The distance to the site's neighbours and substitution energy of 9 point defects in crystals that contain germanium are collected here. Each value is the result of a calculation with PET-MAD-S 1.6 in UPET.

| crystal | crystal structure | defect | mean distance to neighbours (Å) | substitution energy (eV) |
|---|---|---|---|---|
| SiGeO4 | Cmmm | B-doped, cell of 48 atoms | 1.97 | 5.45 |
| Ge3Sn | R3m | In-doped, cell of 28 atoms | 2.68 | 0.56 |
| Ge | P6_3/mmc | P-doped, cell of 32 atoms | 2.45 | 0.46 |
| Si3Ge | R-3 | Sb-doped, cell of 32 atoms | 2.63 | 0.35 |
| Si7Ge3 | C2 | P-doped, cell of 30 atoms | 2.34 | 0.05 |
| Hf2Ge | I4/mcm | Si-doped, cell of 24 atoms | 2.76 | -0.23 |
| Mo3Ge | Pm-3n | Nb-doped, cell of 32 atoms | 2.88 | -0.42 |
| GaGeSbTe4 | – | Sn-doped, sheet, cell of 28 atoms | 2.92 | -0.49 |
| Ge2SeS3 | – | Cl-doped, sheet, cell of 36 atoms | 2.69 | -1.05 |

At one end of the distance to the site's neighbours column stands Sn-doped GaGeSbTe4 with 2.92 Å. At the other end stands B-doped SiGeO4 with 1.97 Å. Where the substitution energy is higher, the distance to the site's neighbours is mostly smaller. Not every crystal fits. In-doped Ge3Sn has the higher substitution energy (0.56 eV, against 0.05 eV for P-doped Si7Ge3) but the larger distance to the site's neighbours (2.68 Å, against 2.34 Å). Nb-doped Mo3Ge and Cl-doped Ge2SeS3 form a further exception. For Nb-doped Mo3Ge the substitution energy is -0.42 eV and for Cl-doped Ge2SeS3 it is -1.05 eV, so Nb-doped Mo3Ge has the higher substitution energy. Even so, the distance to the site's neighbours of Nb-doped Mo3Ge, 2.88 Å, is larger than that of Cl-doped Ge2SeS3, 2.69 Å. The mean distance to the site's neighbours is 2.31 Å for the 3 crystals that contain silicon and 2.73 Å for all others.

The defects are neutral. Their energies are for atoms exchanged with the pure elements.